## Crystals that contain tantalum and their calculated effective hole mass, band gap and effective electron mass

What you see in the table are the effective hole mass, band gap and effective electron mass of 10 crystals that contain tantalum, calculated with PBE using CP2K 2026.2. Before any of this, the structures had already been relaxed with r2SCAN.

| crystal | hole mass (mₑ) | band gap (eV) | electron mass (mₑ) |
|---|---|---|---|
| Ta3NbAl4O16 (Immm) | 1.6 | 1.66 | 0.944 |
| TaAu3Te2S2 (Cmm2) | 0.4 | 0.68 | 0.244 |
| YHf2TaO8 (I-4) | 1.8 | 3.92 | 1.891 |
| ScHf2TaO8 (I-4) | 1.7 | 3.80 | 1.753 |
| LuYTaNbO8 (P2) | 1.8 | 3.54 | 3.617 |
| TaAgN2 (R-3m) | 0.4 | 0.95 | 0.345 |
| ScTaPb2O6 (C2/m) | 0.8 | 2.31 | 0.300 |
| Ta5NbO15 (P1) | 2.2 | 2.89 | 2.677 |
| Hf2TaAlO8 (I-4) | 2.0 | 3.53 | 1.309 |
| LiTaN2 (R-3m) | 0.4 | 1.48 | 0.702 |

In general, a larger effective electron mass comes with a larger effective hole mass in this table, with some exceptions. One pair that breaks the pattern is LiTaN2 and ScTaPb2O6. The effective electron mass of LiTaN2 is 0.702 mₑ and that of ScTaPb2O6 is 0.300 mₑ, yet the effective hole mass of LiTaN2, 0.4 mₑ, is smaller than the 0.8 mₑ of ScTaPb2O6. The effective electron mass spans from 0.244 mₑ for TaAu3Te2S2 up to 3.617 mₑ for LuYTaNbO8.